### Tabulated mean nearest-neighbour distance, elastic constant C33 and density of crystals that contain vanadium

Calculations with MACE-MPA-0 in MACE provided the mean nearest-neighbour distance, elastic constant C33 and density of 11 crystals that contain vanadium, which are listed in the table below.

| crystal | structure | mean nearest-neighbour distance (Å) | C33 (GPa) | density (g/cm³) |
|---|---|---|---|---|
| TiTa3VC5 | I4mm | 2.16 | 690.87 | 10.975 |
| Ta2VN3 | P-62m | 1.99 | 669.45 | 11.712 |
| VWN2 | P4/mmm | 2.10 | 618.01 | 11.709 |
| ZrVMoN3 | I4mm | 2.07 | 402.35 | 7.199 |
| NbVN | P3m1 | 2.06 | 390.25 | 7.246 |
| V2MnFe | P4/mmm | 2.48 | 354.49 | 7.493 |
| NbVSiC | P4/mmm | 2.29 | 272.23 | 6.055 |
| V3Mn3Ga2N2 | P-4m2 | 2.11 | 245.97 | 6.736 |
| VWC2 | P-4m2 | 1.96 | 222.64 | 9.138 |
| TiVO4 | I-4m2 | 1.95 | 183.77 | 3.877 |
| VCuS2 | P-3m1 | 2.43 | 152.39 | 5.120 |

Of all entries, TiTa3VC5 shows the highest elastic constant C33 and VCuS2 the lowest, with values of 690.87 GPa and 152.39 GPa. Crystals with a higher density tend to have a higher elastic constant C33 as well. VWC2 and ZrVMoN3 run against this tendency. VWC2 has the higher density of the two (9.138 g/cm³ and 7.199 g/cm³), while its elastic constant C33 is lower (222.64 GPa and 402.35 GPa).